**Volume per atom and density of crystals of space group R-3m that contain nitrogen**

For 16 crystals of space group R-3m that contain nitrogen, the volume per atom and density were calculated with SevenNet-l3i5 in SevenNet, and the table gathers the results. The mean atomic mass is not a calculated result. It follows directly from the chemical formula.

<table>
<tr><th>crystal</th><th>volume per atom (Å³)</th><th>density (g/cm³)</th><th>mean atomic mass (u)</th></tr>
<tr><td>Ca2BrN</td><td>20.82</td><td>3.47</td><td>43.52</td></tr>
<tr><td>InCd2N</td><td>19.66</td><td>7.47</td><td>88.41</td></tr>
<tr><td>ZrHfN2</td><td>11.98</td><td>10.32</td><td>74.43</td></tr>
<tr><td>ScGaIn2N4</td><td>11.93</td><td>6.97</td><td>50.04</td></tr>
<tr><td>Sc2Ga2InN5</td><td>11.20</td><td>6.14</td><td>41.42</td></tr>
<tr><td>ZrGe5N8</td><td>10.96</td><td>6.13</td><td>40.46</td></tr>
<tr><td>Sc4AlN5</td><td>10.90</td><td>4.22</td><td>27.68</td></tr>
<tr><td>Ta5CN4</td><td>10.88</td><td>14.84</td><td>97.28</td></tr>
<tr><td>Ge5SnN8</td><td>10.87</td><td>6.48</td><td>42.42</td></tr>
<tr><td>InAlN2</td><td>10.77</td><td>6.55</td><td>42.45</td></tr>
<tr><td>TiMo4N5</td><td>10.20</td><td>8.17</td><td>50.17</td></tr>
<tr><td>MgGeN2</td><td>9.79</td><td>5.30</td><td>31.24</td></tr>
<tr><td>Al4InN5</td><td>9.32</td><td>5.22</td><td>29.28</td></tr>
<tr><td>GaAlN2</td><td>9.09</td><td>5.70</td><td>31.18</td></tr>
<tr><td>MgZn3Si4N8</td><td>8.82</td><td>5.24</td><td>27.80</td></tr>
<tr><td>MgSiN2</td><td>8.63</td><td>3.87</td><td>20.10</td></tr>
</table>

At the top stands Ta5CN4, whose density of 14.84 g/cm³ is the highest in the table. At the other end lies Ca2BrN, at 3.47 g/cm³. In most rows, mean atomic mass and density move together: a higher mean atomic mass usually comes with a higher density. Ca2BrN and GaAlN2 do not fit the pattern. The mean atomic mass of Ca2BrN, 43.52 u, is higher than that of GaAlN2, 31.18 u, but its density is lower: 3.47 g/cm³ versus 5.70 g/cm³. Although its atoms are heavier, Ca2BrN is less dense than GaAlN2. Its volume per atom of 20.82 Å³, against 9.09 Å³ for GaAlN2, accounts for this fully, since density is mean atomic mass over volume per atom.